Calculations with LDA, run in Quantum ESPRESSO, provide the band gaps of the 20 crystals that contain scandium in the table below. Before these calculations, the crystal structures were relaxed with PBEsol. We take the mean atomic mass from the chemical formula. No calculation is needed for it. Some of these crystals exist only on paper, and calculations like these cannot show whether all of them can be made.

| crystal | structure | band gap (eV) | mean atomic mass (u) |
|---|---|---|---|
| BaSc2ZrO6 | R32 | 3.0 | 41.45 |
| ScTaO4 | P2_1 | 3.1 | 48.32 |
| ScPt3 | Cu3Au type | 0.0 | 157.55 |
| Ba2ScNbO6 | P4/mmm | 0.5 | 50.85 |
| Y4Sc3InN8 | P2/m | 0.3 | 44.84 |
| YScAl4N6 | Pm | 1.2 | 27.15 |
| LiScS2 | P-6m2 | 0.9 | 29.00 |
| LaScHf2O7 | C2 | 4.0 | 59.35 |
| Sc3GaN4 | Pmmm | 0.4 | 32.58 |
| ScAlN2 | R3m | 2.9 | 24.99 |
| La2ScAlN4 | R3m | 0.2 | 50.72 |
| ScTaAl2 | Pmn2_1 | 0.0 | 69.97 |
| Sc3AlN4 | Pmmm | 0.2 | 27.23 |
| Sc2InN3 | Immm | 1.1 | 41.13 |
| ScIn3O6 | R3 | 2.1 | 48.54 |
| RbScO2 | R-3m | 3.2 | 40.61 |
| Y2Sc3N5 | I4/mmm | 0.0 | 38.27 |
| YScIn2N4 | R3m | 1.0 | 52.44 |
| Ca2ScNbO6 | P4/mmm | 1.4 | 31.40 |
| YScAlN3 | Imm2 | 0.5 | 33.81 |

BaSc2ZrO6 and Sc2InN3 have nearly the same mean atomic mass (41.45 u and 41.13 u) but clearly different band gaps (3.0 eV and 1.1 eV). In this table, the mean atomic mass and the band gap show no clear relation. Splitting the table, we find a mean band gap of 2.5 eV for the 7 crystals that contain oxygen and of 0.7 eV for all others.